### Comparing band gap, elastic constant C11 and Grüneisen parameter across crystals with the rock-salt structure

All of the numbers in the following table come from calculations with PBEsol, run in Quantum ESPRESSO. They give the band gap, elastic constant C11 and Grüneisen parameter of 16 crystals with the rock-salt structure.

| crystal | band gap (eV) | C11 (GPa) | Grüneisen parameter at 300 K |
|---|---|---|---|
| VC | 0.00 | 706.0 | 1.9 |
| HfC | 0.00 | 545.0 | 1.6 |
| TiB | 0.00 | 443.8 | 1.2 |
| HfB | 0.00 | 423.7 | 1.3 |
| NiH | 0.00 | 318.3 | 2.2 |
| MgO | 4.63 | 292.0 | 1.6 |
| CaO | 3.55 | 229.3 | 1.6 |
| YP | 0.00 | 220.7 | 1.4 |
| SrO | 3.20 | 184.7 | 1.6 |
| LaAs | 0.00 | 169.8 | 1.5 |
| AgBr | 0.49 | 79.4 | 2.4 |
| BaTe | 1.42 | 78.4 | 1.5 |
| TlBr | 1.81 | 50.0 | 1.8 |
| CsF | 5.41 | 48.7 | 1.8 |
| RbBr | 4.23 | 33.5 | 1.6 |
| RbI | 3.79 | 27.3 | 1.6 |

The band gap and the elastic constant C11 generally move in opposite directions here: where the band gap is larger, the elastic constant C11 is usually lower. Not every pair follows the trend, however. MgO has a larger band gap than BaTe, with 4.63 eV compared with 1.42 eV, but its elastic constant C11 of 292.0 GPa is higher than the 78.4 GPa of BaTe. The series MgO 4.63 eV, CaO 3.55 eV, SrO 3.20 eV replaces one element by the next one down its group, and the band gap decreases with each replacement.